## Computed substitution energy, change in volume per atom, distance to the site's neighbours and maximum gap near the Fermi level for selected gallium-doped crystals

Using VASP 6.6.1 with r2SCAN, the substitution energy, change in volume per atom, distance to the site's neighbours and maximum gap near the Fermi level were calculated for each of 8 gallium-doped crystals, and the table records the results.

```
crystal   crystal structure                      defect  substitution energy (eV)  change in volume (%)  mean distance to neighbours (Å)  max. gap near the Fermi level (eV)
SrSiO3     cubic perovskite  Ga-doped, cell of 40 atoms                       2.9                 2.762                             1.97                               3.721
HfSn3O8                Pmmm  Ga-doped, cell of 24 atoms                       2.0                -1.404                             2.01                               2.386
SiGeO4              P-42_1m  Ga-doped, cell of 24 atoms                       1.2                 1.110                             1.94                               4.030
GeSiC2                P-4m2  Ga-doped, cell of 32 atoms                       1.1                 0.327                             2.01                               1.726
SnSiO4              P-42_1m  Ga-doped, cell of 24 atoms                       0.8                -2.275                             1.98                               3.311
SrCd2AsP               P4mm  Ga-doped, cell of 30 atoms                       0.7                -0.627                             2.90                               0.630
Ru4Si3Ge                 R3  Ga-doped, cell of 32 atoms                      -0.2                -0.085                             2.74                               0.241
InCuO2                 R-3m  Ga-doped, cell of 28 atoms                      -0.4                -3.105                             2.02                               0.696
```

- Crystals with a larger distance to the site's neighbours mostly had a smaller maximum gap near the Fermi level, though the tendency was not strict.
- Comparing Ga-doped SrCd2AsP with Ga-doped Ru4Si3Ge gave a counterexample. The distance to the site's neighbours of Ga-doped SrCd2AsP, 2.90 Å, was larger than that of Ga-doped Ru4Si3Ge, 2.74 Å, whereas its maximum gap near the Fermi level, 0.630 eV, was larger than the 0.241 eV found for Ga-doped Ru4Si3Ge.
- In this set, the distance to the site's neighbours ranged from 1.94 Å for Ga-doped SiGeO4 to 2.90 Å for Ga-doped SrCd2AsP.

The defect energies were computed for neutral defects, with atoms exchanged with the pure elements.